## Worked example: density, Young's modulus and Poisson's ratio of crystals of space group R3m

Here we look at 12 crystals of space group R3m. Their density, Young's modulus and Poisson's ratio, given in the table, come from calculations with rVV10 carried out in the unnamed plane-wave code.

```
crystal	density (g/cm³)	Young's modulus (GPa)	Poisson's ratio
ScSbTe2Se	5.489	49.25	0.26
In2TeSe	5.368	34.02	0.28
GeS	3.976	60.96	0.25
ReTeS	8.778	44.37	0.34
BP	2.077	108.15	0.23
Ga2TeSe	5.037	41.96	0.26
Sb2TeSe2	5.838	55.46	0.26
Ge4SeS3	4.258	56.66	0.26
Bi2Se3	7.165	45.68	0.29
GeSb2S4	4.340	58.11	0.26
InSbSe3	5.748	33.94	0.35
BiSbTeSe2	6.611	54.40	0.26
```

The density is highest for ReTeS, at 8.778 g/cm³, and lowest for BP, at 2.077 g/cm³. If we order the crystals by Poisson's ratio, the density mostly increases along the list, so a higher Poisson's ratio tends to come with a higher density. In2TeSe and BiSbTeSe2 go against this tendency. In2TeSe has the higher Poisson's ratio (0.28 against 0.26), yet its density is lower: 5.368 g/cm³ against 6.611 g/cm³. If we split the table, the 3 crystals that contain germanium come to a mean density of 4.191 g/cm³, and the remaining ones to 5.790 g/cm³.